# Overview of minimum direct gap and electron affinity for films with (100) faces

I've put the minimum direct gap and electron affinity of 7 films with (100) faces into the table below. The figures come from HSE06@PBE calculations run in GPAW 26.7.0. The structures had already been relaxed with PBEsol before any of these calculations.

```
crystal         crystal structure   film  minimum direct gap (eV)  electron affinity (eV)
SnSiO4(100)                   I-4  5.3 Å                     4.40                     4.8
Zn3Te2Se(100)                Imm2  8.4 Å                     2.76                     3.1
SiGeSn2O8(100)               Cmm2  9.6 Å                     2.65                     5.8
HfSnS4(100)                  P2_1  6.2 Å                     2.45                     4.8
Cd3Te2Se(100)               I-4m2  6.8 Å                     2.07                     3.6
K2HgO2(100)                I4/mmm  5.8 Å                     1.91                     2.4
Al2GaP3(100)                I-4m2  5.8 Å                     1.31                     4.9
```

The minimum direct gap is largest for SnSiO4(100), at 4.40 eV, and smallest for Al2GaP3(100), at 1.31 eV. There is no obvious link between the minimum direct gap and the electron affinity here. Averaged over the 3 crystals that contain tin, the minimum direct gap is 3.17 eV. For the others it is 2.01 eV.